# Lattice parameter a and density in crystals with the rock-salt structure

The table below lists the lattice parameter a and density of 9 crystals with the rock-salt structure. I calculated all values with PBE in VASP.

| crystal | a (Å) | density (g/cm³) |
|---|---|---|
| BC | 3.593 | 3.3 |
| NaI | 6.531 | 3.6 |
| SrNb | 6.325 | 4.7 |
| SnO | 5.109 | 6.7 |
| NbC | 4.491 | 7.7 |
| YbAs | 5.806 | 8.4 |
| BiC | 5.143 | 10.8 |
| RuBi | 5.552 | 12.0 |
| HfTa | 5.650 | 13.2 |

There is no obvious pattern connecting the lattice parameter a with the density in this set. Splitting the table in two, I get a mean lattice parameter a of 4.409 Å for the 3 crystals that contain carbon and of 5.829 Å for the rest.